Crystals that contain silver, with calculated degree of spin polarisation near the Fermi level, Fermi velocity and mean nearest-neighbour distance

Listed below are 13 crystals that contain silver with their degree of spin polarisation near the Fermi level, Fermi velocity and mean nearest-neighbour distance, as calculated with PBEsol in VASP.

```
crystal             degree of spin polarisation (%)  mean Fermi velocity (×10⁵ m/s)  mean nearest-neighbour distance (Å)
Ni2CuAg (F-43m)                               40.99                           1.671                                2.512
TiAg3 (Cu3Au type)                            53.40                           2.421                                2.885
Co2NiAg (I4/mmm)                              77.08                           2.545                                2.526
CoAgPtRu (Pmmm)                               26.90                           2.561                                2.676
CoCu2Ag (Pmm2)                                61.38                           2.937                                2.529
Co2AgIr (P4/mmm)                              54.50                           3.138                                2.611
NiAgPt2 (R-3m)                                60.86                           3.277                                2.618
Co2AgRh (P3m1)                                24.46                           3.779                                2.487
AlCoAg2 (P3m1)                                38.39                           3.886                                2.564
CoAg3 (Cmmm)                                  62.80                           4.059                                2.644
CoCu2Ag (R3m)                                 56.60                           4.102                                2.525
CrAgTe2 (P-3m1)                               60.85                           4.226                                2.801
MnAlAgPt (F-43m)                              27.65                           6.289                                2.678
```

Between the degree of spin polarisation near the Fermi level and the Fermi velocity, the table revealed no consistent tendency. The highest degree of spin polarisation near the Fermi level was calculated for Co2NiAg, at 77.08 %, and the lowest degree of spin polarisation near the Fermi level for Co2AgRh, at 24.46 %.